The density of states near the Fermi level and Fermi velocity of 9 crystals of three elements have been calculated with PBE+rVV10L, using VASP. The results are collected in the following table. All calculations were performed on structures previously relaxed with PBE. Unlike the other columns, the mean atomic mass follows directly from the formula.

```
crystal     structure  mean atomic mass (u)  DOS within 0.2 eV of the Fermi level (states/eV per atom)  mean Fermi velocity (×10⁵ m/s)
HgSbSe2          P3m1                120.07                                                        0.6                            2.58
NiAgSn2         P-3m1                101.00                                                        0.4                            7.58
Hf2SN          P4/mmm                100.76                                                        0.5                            8.12
TiNbRu2        P4/mmm                 85.73                                                        0.8                            3.30
Ni2RuGe       Heusler                 72.77                                                        1.3                            1.68
GaNi2Ru       Heusler                 72.04                                                        1.4                            1.62
In2SN            R-3m                 68.93                                                        0.2                            9.19
NiMoSi   half-Heusler                 60.91                                                        0.9                            2.02
Zr2SN          P4/mmm                 57.13                                                        0.5                            7.82
```

Where the density of states near the Fermi level is higher, the Fermi velocity is mostly lower. One exception is given by Hf2SN, whose density of states near the Fermi level (0.5 states/eV per atom) is higher than that of NiAgSn2 (0.4 states/eV per atom) while its Fermi velocity (8.12 ×10⁵ m/s) is higher than that of NiAgSn2 (7.58 ×10⁵ m/s). The lowest Fermi velocity was calculated for GaNi2Ru and the highest for In2SN, with values of 1.62 ×10⁵ m/s and 9.19 ×10⁵ m/s respectively.